**Crystals that contain silicon and their Young's modulus, volume per atom, bulk modulus and maximum zone-centre phonon frequency without LO shift**

For 9 crystals that contain silicon, the table gives the Young's modulus, volume per atom, bulk modulus and maximum zone-centre phonon frequency without LO shift. These values come from calculations with MACE-MPA-0, carried out in MACE.

| crystal | Young's modulus (GPa) | volume per atom (Å³) | bulk modulus (GPa) | max. phonon at Γ, no LO shift (cm⁻¹) |
|---|---|---|---|---|
| Hf2WMoSi8 (C222) | 272 | 14.8 | 186 | 341.25 |
| Mn3Si (Pm-3n) | 257 | 11.1 | 158 | 290.85 |
| Zr2HfTa5Si4 (Cmm2) | 242 | 17.2 | 185 | 314.86 |
| PdPt3Si3Ge (Pm) | 162 | 15.5 | 169 | 345.55 |
| SrHfNi4Si4 (C2/m) | 151 | 15.0 | 121 | 375.74 |
| Ti3PdSi4 (Pm) | 124 | 14.8 | 123 | 369.25 |
| Ni3Pt3Si2Ge (Pm) | 116 | 13.4 | 179 | 384.65 |
| CoIrSi4 (P4/mmm) | 104 | 14.2 | 165 | 356.50 |
| Ni5Si3Ge2 (C2/m) | 103 | 13.0 | 134 | 377.93 |

On the whole, crystals with a higher Young's modulus have a lower maximum zone-centre phonon frequency without LO shift, though there are exceptions. One exception is SrHfNi4Si4 compared with CoIrSi4. Although the Young's modulus of SrHfNi4Si4 is higher, at 151 GPa against 104 GPa, its maximum zone-centre phonon frequency without LO shift of 375.74 cm⁻¹ is higher than the 356.50 cm⁻¹ of CoIrSi4. The mean maximum zone-centre phonon frequency without LO shift is 379.44 cm⁻¹ for the 3 crystals that contain nickel and 336.38 cm⁻¹ for all the others.

It should be said that such calculations cannot tell us whether each of these crystals can actually be made. Some are known only on paper.